# Crystals that contain yttrium with their computed formation energy and band gap

We calculated the formation energy and band gap for 11 crystals that contain yttrium using PBE in CP2K, and the results are gathered in the table. No calculation is behind the mean atomic mass. It is fixed by the composition given in the formula.

| crystal | mean atomic mass (u) | formation energy (eV/atom) | band gap (eV) |
|---|---|---|---|
| Y3Al3Ni2Pd (P-6) | 63.50 | −0.7036 | 0.0 |
| YTiGe (P4/nmm) | 69.80 | −0.7033 | 0.0 |
| YTiC4 (Pmmm) | 30.80 | 0.1149 | 0.0 |
| YAlInAs3 (I4mm) | 75.91 | −0.5183 | 0.0 |
| LuYIr6B4 (P6/mmm) | 121.70 | −0.6574 | 0.0 |
| Li2YB2C (I4/mmm) | 22.74 | −0.2099 | 0.0 |
| Y9Sc2InN12 (C2/m) | 48.87 | −1.5830 | 0.5 |
| Y4PClO4 (C2/m) | 48.60 | −2.9516 | 0.7 |
| Y2ScAl3N6 (C2/m) | 32.31 | −1.3660 | 0.7 |
| YAl2InN4 (P2/m) | 39.21 | −0.8303 | 1.2 |
| YSc2In2N5 (Imm2) | 47.85 | −0.9925 | 1.2 |

At 0.1149 eV/atom, YTiC4 tops the table in formation energy, while Y4PClO4 sits at the bottom with −2.9516 eV/atom. Crystals with a higher formation energy tend to have a smaller band gap, though the trend has exceptions. Compare YAl2InN4 with Y9Sc2InN12. The formation energy is −0.8303 eV/atom for YAl2InN4 and −1.5830 eV/atom for Y9Sc2InN12, so YAl2InN4 has the higher formation energy. Even so, its band gap is larger: 1.2 eV against 0.5 eV. The same kind of exception appears for YSc2In2N5 and Y4PClO4. The formation energy of YSc2In2N5 is higher (−0.9925 eV/atom against −2.9516 eV/atom for Y4PClO4), and still its band gap is larger, with 1.2 eV compared with 0.7 eV.